## Computed change in volume per atom and distance to the site's neighbours: point defects in crystals that contain rhodium

HSE06 calculations in the unnamed code give the change in volume per atom and distance to the site's neighbours shown below for 11 point defects in crystals that contain rhodium.

| crystal | crystal structure | defect | change in volume (%) | mean distance to neighbours (Å) |
|---|---|---|---|---|
| RhSn2 | I4/mcm | Ga-doped, cell of 24 atoms | −1.141 | 3.18 |
| Rh3W | P6_3/mmc | Ni-doped, cell of 24 atoms | −0.757 | 2.67 |
| Pt5Rh | P4/mmm | Cu-doped, cell of 54 atoms | −0.393 | 2.71 |
| Al3Rh2Ru | P4/mmm | Pb-doped, cell of 24 atoms | 3.323 | 2.66 |
| CuRh2Si | Heusler | Ru-doped, cell of 32 atoms | 0.007 | 2.51 |
| Rh | fcc | 3.7% V | −0.321 | 2.61 |
| VRh | P4/mmm | W-doped, cell of 32 atoms | 0.707 | 2.67 |
| RhP2 | P2_1/c | Ni-doped, cell of 36 atoms | −0.457 | 2.30 |
| Cr3Rh | Pm-3n | Au-doped, cell of 32 atoms | 1.786 | 2.65 |
| Ti2Rh | I4/mmm | Mn-doped, cell of 27 atoms | 0.161 | 2.90 |
| Al4Ni3Rh | P4/mmm | Co-doped, cell of 32 atoms | −0.303 | 2.46 |

Here the distance to the site's neighbours and the change in volume per atom are not clearly related. With almost equal distances to the site's neighbours of 2.67 Å and 2.65 Å, Ni-doped Rh3W and Au-doped Cr3Rh still differ clearly in change in volume per atom: −0.757 % against 1.786 %.